Calculated work function and density of states near the Fermi level for films that contain tungsten

Each row of the table is one of 8 films that contain tungsten, and the columns give the work function and density of states near the Fermi level. These numbers were not measured but calculated, with HSE06 in the unnamed plane-wave code. The atomic positions and cell shapes come from an earlier relaxation with r2SCAN.

```
crystal	crystal structure	film	work function (eV)	DOS within 0.2 eV of the Fermi level (states/eV per atom)
WP2(010)	C2/m	9.4 Å	4.94	0.203
ScWO4(010)	Cmmm	13.9 Å	4.37	0.224
WB3(10-10)	R-3m	4.5 Å	5.40	0.263
AlWO4(010)	P2_1/c	6.8 Å	4.62	0.334
Ta3WMo2(101)	P4/mmm	9.1 Å	3.76	0.625
Ta4W(100)	I4/m	7.3 Å	4.08	0.676
WMo8(100)	I4/mmm	9.4 Å	3.59	0.686
NbW8(100)	I4/mmm	4.8 Å	3.86	1.018
```

- The crystal with the highest density of states near the Fermi level is NbW8(100) (1.018 states/eV per atom), and the one with the lowest density of states near the Fermi level is WP2(010) (0.203 states/eV per atom).
- In this table, a higher density of states near the Fermi level mostly comes with a smaller work function. We should read this as a tendency, since not every pair of crystals follows it.
- We can see an exception when we compare WB3(10-10) with WP2(010). WB3(10-10) has the higher density of states near the Fermi level (0.263 states/eV per atom against 0.203 states/eV per atom), and yet its work function of 5.40 eV is larger than the 4.94 eV of WP2(010).